## Computed electron affinity, ionisation energy and minimum direct gap for films with (0001) faces that contain silicon

Here I report calculated electron affinity, ionisation energy and minimum direct gap for 12 films with (0001) faces that contain silicon. All values come from PBE calculations carried out in Quantum ESPRESSO.

| crystal | crystal structure | film | electron affinity (eV) | ionisation energy (eV) | minimum direct gap (eV) |
|---|---|---|---|---|---|
| SiO2(0001) | P3_221 | 9.2 Å | 4.8 | 8.362 | 3.6 |
| Si15P2N18(0001) | – | 7 Å, P at the surface | 4.3 | 5.785 | 1.7 |
| Si2SO3(0001) | – | 7 Å, S at the surface | 4.3 | 7.123 | 2.8 |
| Si15As2N18(0001) | – | 7 Å, As at the surface | 4.2 | 5.328 | 1.3 |
| SiSn(0001) | P-6m2 | 7.0 Å, H-capped | 4.2 | 4.563 | 0.4 |
| Si2SeO3(0001) | – | 7 Å, Se at the surface | 4.1 | 6.413 | 2.3 |
| Si3N4(0001) | – | 7 Å, N at the surface | 3.9 | 5.758 | 1.9 |
| Si(0001) | P6_3/mmc | 15.8 Å, H-capped | 3.9 | 4.533 | 1.2 |
| Mg2TiSiO6(0001) | – | 9 Å, Si at the surface | 3.8 | 7.223 | 3.4 |
| Si15Sb2N18(0001) | – | 7 Å, Sb at the surface | 3.7 | 5.207 | 1.6 |
| SiGe(0001) | R-3m | 12.9 Å, H-capped | 3.7 | 4.644 | 1.0 |
| MgSiO3(0001) | R-3 | 18.3 Å | 1.1 | 5.149 | 4.2 |

As a rule, though not without exceptions, the crystals with a larger minimum direct gap are also those whose ionisation energy is higher. Compare MgSiO3(0001) and Si15P2N18(0001). The minimum direct gap of MgSiO3(0001) is larger (4.2 eV against 1.7 eV), but its ionisation energy is lower (5.149 eV against 5.785 eV), contrary to the tendency. The mean minimum direct gap is 3.3 eV for the 5 crystals that contain oxygen and 1.3 eV for those that do not.